Lattice parameter c, volume per atom and formation energy of crystals of space group Pm that contain silicon: calculated values

For 14 crystals of space group Pm that contain silicon, the lattice parameter c, volume per atom and formation energy given here were obtained from calculations with revPBE, performed in SIESTA 5.4.2.

| crystal | c (Å) | volume per atom (Å³) | formation energy (eV/atom) |
|---|---|---|---|
| NiPdPt2Si4 | 6.008 | 14.774 | −0.556 |
| Pd4Si3Ge | 6.360 | 15.804 | −0.461 |
| NiIr3Si4 | 6.161 | 14.236 | −0.619 |
| PdPt3Si4 | 6.080 | 15.519 | −0.573 |
| PdIr3Si3Ge | 6.294 | 15.267 | −0.577 |
| ZrTi2NiSi4 | 6.939 | 15.907 | −0.534 |
| CoNi2PtSi4 | 5.836 | 13.109 | −0.518 |
| ZrHf3Si2Ge2 | 7.595 | 18.270 | −0.714 |
| NiRu3Si4 | 6.343 | 13.556 | −0.524 |
| NiPt3Si4 | 6.001 | 14.837 | −0.577 |
| Ni3PdSi4 | 5.855 | 13.206 | −0.431 |
| Co3PdSi4 | 6.072 | 12.775 | −0.439 |
| CoPdPt2Si4 | 6.035 | 14.581 | −0.578 |
| Co3NiSi3Ge | 5.996 | 12.426 | −0.373 |

In general, the lattice parameter c tends to be larger where the volume per atom is larger. A counterexample is provided by NiPt3Si4 and NiRu3Si4. With a volume per atom of 14.837 Å³, NiPt3Si4 exceeds the 13.556 Å³ of NiRu3Si4 in this respect, yet its lattice parameter c is smaller: 6.001 Å, as opposed to 6.343 Å for NiRu3Si4. In the comparison of NiPdPt2Si4 with NiIr3Si4, the expected relation is again not observed: NiPdPt2Si4 shows the larger volume per atom (14.774 Å³ versus 14.236 Å³), and yet its lattice parameter c of 6.008 Å is smaller than the value of 6.161 Å for NiIr3Si4. Taken as a group, the 4 crystals that contain germanium reach a mean lattice parameter c of 6.561 Å. The mean for the rest of the table is 6.133 Å. It should be recognized that such calculations cannot determine whether every crystal listed can actually be prepared. Several are known only from theory.